**Crystals with the half-Heusler structure that contain germanium: bulk modulus, shear modulus, transverse speed of sound and mean nearest-neighbour distance**

The table below lists the bulk modulus, shear modulus, transverse speed of sound and mean nearest-neighbour distance of 7 crystals with the half-Heusler structure that contain germanium, all calculated with PET-OMAD-S in UPET.

<table>
<tr><th>crystal</th><th>bulk modulus (GPa)</th><th>shear modulus (GPa)</th><th>transverse speed of sound (km/s)</th><th>mean nearest-neighbour distance (Å)</th></tr>
<tr><td>TiNiGe</td><td>148.93</td><td>82.63</td><td>3.5</td><td>2.4221</td></tr>
<tr><td>NbRhGe</td><td>188.82</td><td>77.58</td><td>3.0</td><td>2.5570</td></tr>
<tr><td>NaAlGe</td><td>54.22</td><td>28.86</td><td>3.0</td><td>2.7324</td></tr>
<tr><td>TiPdGe</td><td>138.44</td><td>49.18</td><td>2.6</td><td>2.5470</td></tr>
<tr><td>TiPtGe</td><td>155.34</td><td>58.25</td><td>2.4</td><td>2.5623</td></tr>
<tr><td>MgCdGe</td><td>54.35</td><td>23.92</td><td>2.1</td><td>2.7634</td></tr>
<tr><td>LiTlGe</td><td>41.83</td><td>21.13</td><td>1.7</td><td>2.7788</td></tr>
</table>

Mean nearest-neighbour distance and shear modulus tend to move in opposite directions here. The crystals with a larger mean nearest-neighbour distance mostly show a lower shear modulus. This does not hold for NbRhGe and TiPdGe, though: the mean nearest-neighbour distance of NbRhGe is larger (2.5570 Å compared with 2.5470 Å), yet its shear modulus is higher than that of TiPdGe (77.58 GPa compared with 49.18 GPa).